Table of crystals of space group P2_1/c with computed minimum optical phonon frequency, Poisson's ratio and lattice parameter b

The table below lists minimum optical phonon frequency, Poisson's ratio and lattice parameter b for 16 crystals of space group P2_1/c, all calculated with PET-OMAD-S in UPET.

```
crystal    min. optical phonon at Γ (cm⁻¹)  Poisson's ratio   b (Å)
RuP4                                178.31            0.233  4.6483
OsP4                                142.01            0.241  4.6647
TiO2                                136.63            0.285  4.8548
Pt5Te4                               45.05            0.374  4.9776
CdP4                                 24.15            0.334  5.0964
FeAsS                               139.66            0.201  5.5947
MgBeS4                               95.60            0.234  5.7730
RuAsS                               133.59            0.234  5.8729
OsAsS                               122.87            0.230  5.8929
Pt2SiGe                              11.47            0.348  5.9959
MgBeSe4                              84.75            0.236  6.1363
TaInSe2S2                            41.29            0.277  6.3560
PdPtTe4                              46.19            0.396  6.5781
MgBeTe4                              54.65            0.248  6.7272
LiScTe4                              23.04            0.283  6.9855
Ca2ZrSnS6                            31.90            0.301  6.9994
```

For most of these crystals, a higher minimum optical phonon frequency goes along with a lower Poisson's ratio. The tendency does not hold for PdPtTe4 and LiScTe4. The minimum optical phonon frequency is 46.19 cm⁻¹ for PdPtTe4 and 23.04 cm⁻¹ for LiScTe4, while the Poisson's ratio is 0.396 and 0.283 respectively, so the Poisson's ratio of PdPtTe4 is higher.